The table below gives the distance to the site's neighbours, density of states near the Fermi level and change in volume per atom of 9 point defects in crystals that contain tungsten, calculated with r2SCAN in VASP.

| crystal | crystal structure | defect | mean distance to neighbours (Å) | DOS within 0.4 eV of the Fermi level (states/eV per atom) | change in volume (%) |
|---|---|---|---|---|---|
| TaW5N6 | P3m1 | 16.7% O | 2.14 | 0.7 | -0.309 |
| WMo2 | C2/m | 25% Pb | 2.85 | 0.6 | 6.671 |
| W2C | P-31m | 5.56% Ti | 2.11 | 0.5 | -0.103 |
| W | bcc | 6.25% Nb | 2.76 | 0.4 | 0.641 |
| WSiC2 | R3m | 14.3% Ga | 2.07 | 0.3 | 1.548 |
| TiTa3W2N6 | P3m1 | 5.56% P | 2.37 | 0.3 | 2.433 |
| Ti4WC5 | R-3m | 25% Nb | 2.21 | 0.3 | 2.110 |
| HfWN2 | P-6 | 16.7% Mo | 2.02 | 0.2 | -0.078 |
| W3MoSi8 | Cmmm | 6.25% Ge | 2.64 | 0.1 | 0.762 |

If you look for a link between density of states near the Fermi level and distance to the site's neighbours in these data, you will not find a clear one. The highest density of states near the Fermi level in the table belongs to TaW5N6 with 16.7% O, at 0.7 states/eV per atom, and the lowest to W3MoSi8 with 6.25% Ge, at 0.1 states/eV per atom.